# Calculated mean nearest-neighbour distance, density and band gap of crystals of space group P-42m

The table below lists the mean nearest-neighbour distance, density and band gap of 10 crystals of space group P-42m, which we calculate with PBE in Quantum ESPRESSO 7.5.

| crystal | mean nearest-neighbour distance (Å) | density (g/cm³) | band gap (eV) |
|---|---|---|---|
| Ti4H5 | 1.88 | 3.985 | 0.000 |
| AlGa2AsN4 | 1.97 | 4.940 | 0.000 |
| Zr2HfGeO8 | 1.98 | 7.061 | 3.817 |
| Zr2HfTiO8 | 2.01 | 6.716 | 3.412 |
| Zn2CdHgS4 | 2.42 | 5.140 | 0.853 |
| Cu2AuAsSe4 | 2.45 | 6.287 | 0.000 |
| Ga4Sb2AsP | 2.51 | 5.032 | 0.000 |
| Zn2CdHgSe4 | 2.55 | 5.905 | 0.237 |
| Zn2CdHgTe4 | 2.74 | 6.017 | 0.298 |
| MgZn5Sb4 | 2.75 | 5.294 | 0.000 |

Going down a group in the series Zn2CdHgS4 0.853 eV, Zn2CdHgSe4 0.237 eV, Zn2CdHgTe4 0.298 eV, the band gap changes direction along the way. The table shows a tendency for density and band gap to rise together. One departure is seen for Cu2AuAsSe4, whose density of 6.287 g/cm³ is higher than the 5.140 g/cm³ of Zn2CdHgS4, while its band gap of 0.000 eV is smaller than the 0.853 eV of Zn2CdHgS4.